**Computed work function, density of states near the Fermi level, surface energy and net spin moment per atom of films that contain palladium**

The table below lists the work function, density of states near the Fermi level, surface energy and net spin moment per atom of 8 films that contain palladium. All values were calculated with PBE in the unnamed code.

| crystal | crystal structure | film | work function (eV) | DOS within 0.2 eV of the Fermi level (states/eV per atom) | surface energy (J/m²) | net moment per atom (μB) |
|---|---|---|---|---|---|---|
| Fe2CoPd(110) | P4/mmm | 5.8 Å | 4.699 | 0.7 | 2.0 | 1.99 |
| MnCo2Pd(110) | P4mm | 5.8 Å | 4.554 | 1.0 | 1.9 | 1.99 |
| Fe2PdPt(110) | Pmmm | 8.8 Å | 4.863 | 0.9 | 1.7 | 1.69 |
| FePd3(110) | Pmmm | 8.9 Å | 4.904 | 0.8 | 1.4 | 1.03 |
| CoNi2Pd(010) | C2/m | 6.5 Å | 4.468 | 1.4 | 1.9 | 0.94 |
| Ni2Pd(11-20) | P-3m1 | 4.0 Å | 4.600 | 1.7 | 1.8 | 0.65 |
| Ni4Pd(10-11) | R-3m | 8.9 Å | 4.780 | 1.6 | 1.9 | 0.62 |
| NiPd(10-11) | R-3m | 4.6 Å | 4.976 | 1.8 | 1.6 | 0.53 |

A higher density of states near the Fermi level is, for the most part, accompanied by a smaller net spin moment per atom. One deviation concerns MnCo2Pd(110) and FePd3(110). The density of states near the Fermi level is higher for MnCo2Pd(110), at 1.0 states/eV per atom against 0.8 states/eV per atom, but the net spin moment per atom of MnCo2Pd(110), 1.99 μB, is larger than that of FePd3(110), 1.03 μB. A comparison of averages gives a mean density of states near the Fermi level of 1.6 states/eV per atom for the 4 crystals that contain nickel, against 0.8 states/eV per atom for all other entries.